### Screening of crystals of space group Cm by volume per atom, formation energy and density

For this screening we calculated the volume per atom, formation energy and density of 6 crystals of space group Cm using PBE as implemented in VASP, and the results are collected in the table. The mean atomic mass in the table is not a calculated result but follows directly from each formula.

```
crystal,volume per atom (Å³),mean atomic mass (u),formation energy (eV/atom),density (g/cm³)
Ga5Sb2As3,26.148,81.7,-0.2522,5.188
GePb3C6,17.791,76.6,0.8985,7.152
Ba2Sr2Si5Sn3,28.900,78.9,-0.3616,4.532
Si7Ge2Sn2C,21.169,49.3,0.2598,3.865
Sr2Ge2As3Cl3,28.057,65.2,-0.9628,3.857
Ga3In3Sb5As,32.004,103.1,-0.1553,5.350
```

The highest formation energy belongs to GePb3C6 and the lowest formation energy to Sr2Ge2As3Cl3, with 0.8985 eV/atom and −0.9628 eV/atom respectively. Crystals with a higher formation energy mostly have a higher density as well, though the trend is not strict.

Not every crystal fits, though. Si7Ge2Sn2C has a formation energy of 0.2598 eV/atom against −0.2522 eV/atom for Ga5Sb2As3, but its density, at 3.865 g/cm³, is lower than the 5.188 g/cm³ of Ga5Sb2As3. Of all the crystals, 3 contain arsenic. Their mean formation energy is −0.4568 eV/atom, against 0.2656 eV/atom for the remaining ones.